Here we collect 9 platinum-doped crystals and list their change in volume per atom and distance to the site's neighbours. All values were calculated with MACE-MPA-0, using MACE.

| crystal | crystal structure | defect | change in volume (%) | mean distance to neighbours (Å) |
|---|---|---|---|---|
| MoN | P6_3mc | Pt-doped, cell of 48 atoms | 1.14 | 2.273 |
| AlNi | R-3m | Pt-doped, +1.6% biaxial strain in the (0001) plane, cell of 32 atoms | 0.81 | 2.687 |
| RuSn2 | I4/mcm | Pt-doped, cell of 24 atoms | 0.79 | 2.869 |
| SrTiO3 | I4/mcm | Pt-doped, cell of 40 atoms | 0.51 | 2.013 |
| GaInCu2O4 | P-3m1 | Pt-doped, cell of 32 atoms | 0.22 | 1.982 |
| PdSbTe | P2_13 | Pt-doped, cell of 24 atoms | -0.06 | 2.743 |
| Ti2CuS4 | spinel | Pt-doped, cell of 28 atoms | -0.18 | 2.440 |
| Ag | fcc | Pt-doped, cell of 27 atoms | -0.75 | 2.919 |
| InSb | zinc blende | Pt-doped, cell of 32 atoms | -2.22 | 2.587 |

The largest distance to the site's neighbours in the table belongs to Pt-doped Ag, at 2.919 Å, and the smallest to Pt-doped GaInCu2O4, at 1.982 Å. For this set of crystals, change in volume per atom and distance to the site's neighbours appear to be unrelated.